Computed band gap and effective electron mass of selected crystals of space group Pm that contain sulfur

Using VASP 6.6.1 at the mBJ level, we calculated the band gap and effective electron mass of 9 crystals of space group Pm that contain sulfur. The values are listed below. The crystal structures had been relaxed with r2SCAN before these calculations were carried out. Unlike the other columns, the mean atomic mass was not calculated. It is fixed by the formula of each crystal.

| crystal | band gap (eV) | electron mass (mₑ) | mean atomic mass (u) |
|---|---|---|---|
| Cd10Te8SeS | 1.45 | 0.17 | 113 |
| Zn2Cd2TeSeS2 | 1.46 | 0.22 | 78 |
| Cd4TeSeS2 | 1.54 | 0.21 | 90 |
| ZnCd2HgS4 | 1.95 | 0.22 | 77 |
| Zn4TeSeS2 | 2.05 | 0.26 | 67 |
| Mg4Ga2Ag2Se7S | 2.77 | 0.25 | 65 |
| Mg3Zn2CdS6 | 3.68 | 0.30 | 42 |
| KNaH2SeS | 4.65 | 0.75 | 29 |
| KNaH2S2 | 5.41 | 0.68 | 21 |

The largest effective electron mass here is that of KNaH2SeS, 0.75 mₑ, and the smallest is found for Cd10Te8SeS, 0.17 mₑ. There is a general tendency for the mean atomic mass to fall as the effective electron mass rises: a larger effective electron mass mostly goes with a lower mean atomic mass.

Zn4TeSeS2 and Mg4Ga2Ag2Se7S go against this tendency. The effective electron mass is larger for Zn4TeSeS2 (0.26 mₑ) than for Mg4Ga2Ag2Se7S (0.25 mₑ), whereas the mean atomic mass of Zn4TeSeS2, 67 u, is higher than that of Mg4Ga2Ag2Se7S, 65 u. Averaged over the 5 crystals that contain cadmium, the effective electron mass is 0.22 mₑ. The remaining crystals average 0.48 mₑ.